For 18 films that contain palladium, the surface energy and mean nearest-neighbour distance were calculated with PET-MAD-S 1.6 using UPET. The results are given in the table below.

\begin{tabular}{lrrrr}
\hline
crystal & crystal structure & film & surface energy (J/m²) & mean nearest-neighbour distance (Å) \\
\hline
PdPtSi2(010) & Pmc2\_1 & 6.0 Å & 2.019 & 2.3638 \\
TiPdGe(10-10) & P-62m & 9.6 Å & 1.928 & 2.5393 \\
LuPd3(111) & Cu3Au type & 9.3 Å & 1.558 & 2.8135 \\
ScZnPd(100) & Cmcm & 4.3 Å & 1.520 & 2.6233 \\
Pd4Se(001) & P-42\_1c & 11.3 Å & 1.314 & 2.4581 \\
LaPd2Ge2(100) & I4/mmm & 6.6 Å & 1.260 & 2.6097 \\
NiPdGe(001) & P4/nmm & 6.2 Å & 1.201 & 2.4780 \\
PdGe(010) & Pnma & 7.2 Å & 1.178 & 2.4696 \\
LiGaPd2(110) & Heusler & 6.3 Å & 1.148 & 2.5400 \\
Ag3Pd(100) & Pnnm & 5.0 Å & 1.055 & 2.7814 \\
SrPd2P2(100) & I4/mmm & 8.4 Å & 0.929 & 2.4791 \\
AuPd2Sn2(11-20) & P3m1 & 8.9 Å & 0.908 & 2.6846 \\
PdBi(11-20) & NiAs type & 8.5 Å & 0.789 & 2.7678 \\
SrPd2As2(100) & I4/mmm & 4.4 Å & 0.763 & 2.5607 \\
Cd3Pd(111) & Cu3Au type & 4.8 Å & 0.731 & 2.8376 \\
PdPtTe2(11-20) & R3m & 6.0 Å & 0.514 & 2.5984 \\
PdTe(10-10) & NiAs type & 10.8 Å & 0.419 & 2.7630 \\
Cs2PdC2(11-20) & P-3m1 & 5.8 Å & 0.149 & 2.1534 \\
\hline
\end{tabular}

Among these crystals, the surface energy reached its maximum of 2.019 J/m² for PdPtSi2(010) and its minimum of 0.149 J/m² for Cs2PdC2(11-20). A comparison of the mean nearest-neighbour distance with the surface energy revealed no systematic connection for these crystals. A similar mean nearest-neighbour distance did not imply a similar surface energy: ScZnPd(100) (2.6233 Å) and PdPtTe2(11-20) (2.5984 Å) had values of surface energy of 1.520 J/m² and 0.514 J/m², respectively.